The table below lists the mean nearest-neighbour distance and surface energy of 14 films that contain oxygen. All values were calculated with MACE-MPA-0 in MACE.

| crystal | crystal structure | film | mean nearest-neighbour distance (Å) | surface energy (J/m²) |
|---|---|---|---|---|
| YNbO4(100) | P2_1 | 5.2 Å | 2.0149 | 0.805 |
| RhAgO2(11-20) | R-3m | 4.7 Å | 2.0206 | 1.107 |
| CaSnO3(11-20) | R-3 | 5.5 Å | 2.0835 | 1.065 |
| HfSiO4(110) | F-43m | 11.6 Å | 1.6786 | 1.427 |
| Ti2CO2(100) | I-4m2 | 4.9 Å | 1.9583 | 1.275 |
| CO2(0001) | P3_121 | 7.7 Å | 1.3362 | −0.998 |
| Na2TaNbO6(11-20) | R-3 | 8.3 Å | 2.0102 | 1.016 |
| Ba3IrO6(010) | C2/m | 6.0 Å | 2.1428 | 0.500 |
| LiAlO2(001) | P4_12_12 | 7.8 Å | 1.7720 | 1.555 |
| Ba2PbO4(001) | I4/mmm | 6.7 Å | 2.3859 | 0.587 |
| Ba2TaBiO6(010) | C2/m | 12.2 Å | 2.1544 | 0.631 |
| CuO(10-10) | wurtzite | 8.0 Å | 1.8914 | 0.494 |
| LaAlO3(100) | I4/mcm | 8.1 Å | 1.9771 | 1.127 |
| Rh2O3(0001) | R-3c | 9.4 Å | 1.9697 | 0.798 |

There is no clear connection between the mean nearest-neighbour distance and the surface energy of these crystals. At the upper end of the surface energy values is LiAlO2(001), with 1.555 J/m². At the lower end is CO2(0001), with −0.998 J/m².